For this screening we calculated the bulk modulus and elastic constant C44 of 14 crystals of space group P4/mmm using PET-OMat-S as implemented in UPET, and the results are collected in the table.

| crystal | bulk modulus (GPa) | C44 (GPa) |
|---|---|---|
| TaCo6Mo | 222 | 162 |
| MnFe3Pt2 | 229 | 142 |
| MnFe2CoNi8 | 161 | 132 |
| MnFeNi5Pd | 134 | 123 |
| FeNi | 172 | 122 |
| VFe5Co4 | 174 | 105 |
| Al4CoPtRu2 | 185 | 104 |
| Al6Cu3PtRu2 | 150 | 93 |
| KGdCr2O6 | 155 | 91 |
| Zn5NiCu4 | 117 | 78 |
| Sr2FeOsO6 | 152 | 75 |
| CdSnO2 | 110 | 37 |
| Mg6AgAu | 49 | 36 |
| SrCaCo2O4 | 100 | 34 |

TaCo6Mo stands out with the highest elastic constant C44 in the table (162 GPa), and SrCaCo2O4 has the lowest elastic constant C44 (34 GPa). The elastic constant C44 and the bulk modulus follow each other fairly well. A higher elastic constant C44 usually means a higher bulk modulus. Not every crystal fits, though. MnFe2CoNi8 has an elastic constant C44 of 132 GPa against 104 GPa for Al4CoPtRu2, but its bulk modulus, at 161 GPa, is lower than the 185 GPa of Al4CoPtRu2. Splitting the table helps here: crystals that contain oxygen (4 of them) average 59 GPa in elastic constant C44, the remaining ones 110 GPa.